Results for point defects in crystals that contain oxygen: defect formation energy, outward shift of the neighbours, maximum shift of a host atom and gap between filled and empty levels

This table gathers calculated values of the defect formation energy, outward shift of the neighbours, maximum shift of a host atom and gap between filled and empty levels for 12 point defects in crystals that contain oxygen. All of them come from PBE calculations run in VASP.

```
crystal    crystal structure                                                                       defect  defect formation energy (eV)  mean outward shift of neighbours (Å)  max. shift of a host atom (Å)  gap between filled and empty levels (eV)
Li2O            antifluorite                                                  O vacancy, cell of 47 atoms                           1.1                                  0.08                           0.08                                      2.31
LaYAl2O6                 R32                                                 La vacancy, cell of 39 atoms                          12.4                                  0.07                           0.10                                      0.00
LuBi2ClO4             P4/mmm                                          Bi-on-Lu antisite, cell of 32 atoms                           6.6                                  0.11                           0.11                                      1.33
MgGa2O4               spinel                                                 Mg vacancy, cell of 27 atoms                           8.6                                  0.13                           0.14                                      0.22
NaCuO                 I4/mmm                                                  O vacancy, cell of 35 atoms                           3.9                                 −0.09                           0.16                                      1.43
InCuO2                  R-3m  In-on-Cu antisite, −2% biaxial strain in the (0001) plane, cell of 28 atoms                           0.2                                  0.15                           0.16                                      0.30
ZrHfTi2O8                I-4                            Zr-on-Ti antisite (site 2 of 2), cell of 24 atoms                          −0.8                                  0.14                           0.16                                      3.16
MgRh2O4               spinel                                                 Rh vacancy, cell of 27 atoms                           1.0                                  0.18                           0.25                                      0.00
MgBeO2                  P3m1                          O vacancy (next to 3 Be and 1 Mg), cell of 35 atoms                           6.2                                  0.13                           0.27                                      1.85
Mg5Zn2O7                C2/m                          O vacancy (next to 4 Mg and 2 Zn), cell of 41 atoms                           5.3                                 −0.05                           0.35                                      2.48
LiIO3                   P6_3                                                 Li vacancy, cell of 29 atoms                           4.9                                  0.15                           0.53                                      0.00
MgZnW2O8                  P2                                    W vacancy (site 2 of 2), cell of 23 atoms                          12.6                                 −0.20                           1.69                                      0.41
```

Sorting the table by maximum shift of a host atom does not bring the defect formation energy into any recognisable order. Looking at the maximum shift of a host atom column, the W vacancy in MgZnW2O8 stands at the top with 1.69 Å, whereas the O vacancy in Li2O, at 0.08 Å, has the smallest maximum shift of a host atom of the table.

Here the defects carry no charge, and their energies are stated relative to exchanging atoms with the pure elements.